### Results for crystals of space group P4_322: formation energy, maximum atomic spin moment and lattice parameter c

We calculated the formation energy, maximum atomic spin moment and lattice parameter c of 11 crystals of space group P4_322 with PBE+U, running VASP, and the values are set out in the table below.

| crystal | formation energy (eV/atom) | max. spin moment of an atom (μB) | c (Å) |
|---|---|---|---|
| NbFeCuO4 | -2.038 | 3.7 | 9.21 |
| NbTlFeO4 | -2.087 | 3.8 | 9.24 |
| NaTaFeO4 | -2.579 | 3.7 | 8.47 |
| TaFeCuO4 | -2.088 | 3.7 | 9.12 |
| LiCrIrO4 | -1.666 | 2.7 | 8.31 |
| Li2MnF4 | -3.081 | 4.7 | 8.55 |
| ZrMnZnO4 | -2.705 | 4.6 | 8.85 |
| FeAgSbO4 | -1.402 | 3.7 | 8.57 |
| ZrMn2O4 | -2.798 | 4.6 | 8.99 |
| NaCrSbO4 | -1.899 | 3.7 | 8.12 |
| NaNbCoO4 | -2.348 | 2.7 | 8.64 |

The formation energy ranged from -3.081 eV/atom for Li2MnF4 to -1.402 eV/atom for FeAgSbO4. Crystals with a larger maximum atomic spin moment tended to have a lower formation energy. An exception was found in FeAgSbO4 and NaNbCoO4. Although the maximum atomic spin moment was larger for FeAgSbO4 (3.7 μB) than for NaNbCoO4 (2.7 μB), the formation energy of FeAgSbO4 was higher: -1.402 eV/atom against -2.348 eV/atom. Crystals that contain manganese, of which there were 3, had a mean formation energy of -2.861 eV/atom, compared with -2.013 eV/atom for all others.